Calculated bulk modulus and mean nearest-neighbour distance, crystals of space group Pm

Runs in UPET 0.3.1 with PET-OMAD-S gave the bulk modulus and mean nearest-neighbour distance of the 9 crystals of space group Pm listed in the table.

| crystal | bulk modulus (GPa) | mean nearest-neighbour distance (Å) |
|---|---|---|
| YAlGa2N4 | 155.50 | 1.9409 |
| In6AsP5 | 62.95 | 2.5511 |
| Al2Ga2SbAs3 | 60.94 | 2.4794 |
| Sc4Ga3PN8 | 148.06 | 1.9224 |
| Ga7BN8 | 195.48 | 1.8255 |
| Al3SbAs3P | 53.25 | 2.4582 |
| Ti2PtMoSi4 | 163.50 | 2.4451 |
| GaSbAs2 | 27.41 | 2.5202 |
| AlGa3In4N8 | 152.95 | 1.9993 |

In most cases, a crystal with a larger mean nearest-neighbour distance showed a lower bulk modulus. Ti2PtMoSi4 and Sc4Ga3PN8 were one exception. Although Ti2PtMoSi4 had the larger mean nearest-neighbour distance (2.4451 Å, against 1.9224 Å for Sc4Ga3PN8), its bulk modulus of 163.50 GPa was higher than the 148.06 GPa of Sc4Ga3PN8. Al3SbAs3P and Ti2PtMoSi4 had nearly the same mean nearest-neighbour distance (2.4582 Å and 2.4451 Å) but clearly different values of bulk modulus (53.25 GPa and 163.50 GPa).